## Volume per atom, density and band gap of crystals of space group Cmc2_1

The rows hold 12 crystals of space group Cmc2_1. Their volume per atom, density and band gap are calculated values, obtained with LDA in VASP 6.6.1. The mean atomic masses need no calculation. The formulas fix them.

| crystal | volume per atom (Å³) | mean atomic mass (u) | density (g/cm³) | band gap (eV) |
|---|---|---|---|---|
| Li2SiO3 | 9.409 | 15 | 2.6 | 5.38 |
| Al2BN3 | 8.573 | 18 | 3.4 | 4.61 |
| LuTaO4 | 12.652 | 70 | 9.2 | 3.43 |
| MgZrTiO5 | 12.032 | 30 | 4.2 | 3.26 |
| MgTiSnO5 | 11.935 | 34 | 4.7 | 3.02 |
| GaInS3 | 21.377 | 56 | 4.4 | 1.65 |
| CsHgSbS3 | 27.371 | 92 | 5.6 | 1.17 |
| K2Se3 | 27.336 | 63 | 3.8 | 0.65 |
| GaInTe3 | 30.445 | 113 | 6.2 | 0.26 |
| TiNbMn2Fe2 | 11.923 | 60 | 8.4 | 0.00 |
| TiNbMn3Fe | 12.025 | 60 | 8.3 | 0.00 |
| MoP2 | 14.252 | 53 | 6.1 | 0.00 |

The largest volume per atom belongs to GaInTe3 (30.445 Å³), and the smallest volume per atom to Al2BN3 (8.573 Å³). Sort the rows by mean atomic mass, and the volume per atom mostly rises along with it. TiNbMn2Fe2 breaks the tendency. With 60 u, its mean atomic mass is higher than the 30 u of MgZrTiO5. Its volume per atom of 11.923 Å³ is smaller than the 12.032 Å³ of MgZrTiO5. Split the table. The 4 crystals that contain oxygen average 11.507 Å³ in volume per atom, the remaining ones 19.163 Å³.